Computed minimum direct gaps of crystals that contain sulfur

The table below lists the minimum direct gaps of 10 crystals that contain sulfur, calculated with HSE06@PBE in GPAW 26.7.0. I should mention that the geometries were relaxed with r2SCAN+D3(BJ) before these calculations were done. The mean atomic mass is given by the formula alone, so it is not a calculated result.

| crystal | minimum direct gap (eV) | mean atomic mass (u) |
|---|---|---|
| Al2SeS (P-3m1) | 3.1 | 41 |
| In4Se3S3 (P2/m) | 1.0 | 79 |
| LiH3CS3 (Pna2_1) | 3.7 | 15 |
| W2MoS6 (Cm) | 1.5 | 73 |
| In4Se3S (Cm) | 1.1 | 91 |
| ZnGa2S4 (I-42m) | 3.1 | 48 |
| Mo2TeS3 (P3m1) | 1.3 | 69 |
| GaSb3Te2SeS3 (Cm) | 0.8 | 87 |
| SBr (Aea2) | 3.1 | 56 |
| In2SeS (P-3m1) | 1.3 | 85 |

LiH3CS3 has the largest minimum direct gap in the table, 3.7 eV, and GaSb3Te2SeS3 the smallest, 0.8 eV. The minimum direct gap and the mean atomic mass mostly move in opposite directions here: when the minimum direct gap is larger, the mean atomic mass tends to be lower.

Compare W2MoS6 and Mo2TeS3: the minimum direct gap is larger for W2MoS6 (1.5 eV, against 1.3 eV), but the mean atomic mass is higher (73 u, against 69 u). For the 3 crystals that contain indium, the average minimum direct gap is 1.1 eV. For all the others it is 2.4 eV.